Listed are 7 crystals of the CdI2 type that contain chlorine with their band gap, formation energy and lattice parameter c, as calculated with rev-vdW-DF2 in VASP.

```
crystal  band gap (eV)  formation energy (eV/atom)  c (Å)
MnCl2             1.47                      −1.166   5.77
MgCl2             5.39                      −2.067   5.80
ZnCl2             4.04                      −1.239   5.78
SnCl2             1.98                      −1.123   5.70
NiCl2             0.81                      −0.761   5.63
FeCl2             0.00                      −0.843   5.82
CdCl2             3.33                      −1.227   5.80
```

The formation energy ranges from −2.067 eV/atom for MgCl2 to −0.761 eV/atom for NiCl2. The band gap and the formation energy largely run against each other: a larger band gap usually comes with a lower formation energy. The trend does not hold for SnCl2 and MnCl2. With 1.98 eV against 1.47 eV, the band gap of SnCl2 is larger, while its formation energy, −1.123 eV/atom against −1.166 eV/atom, is higher.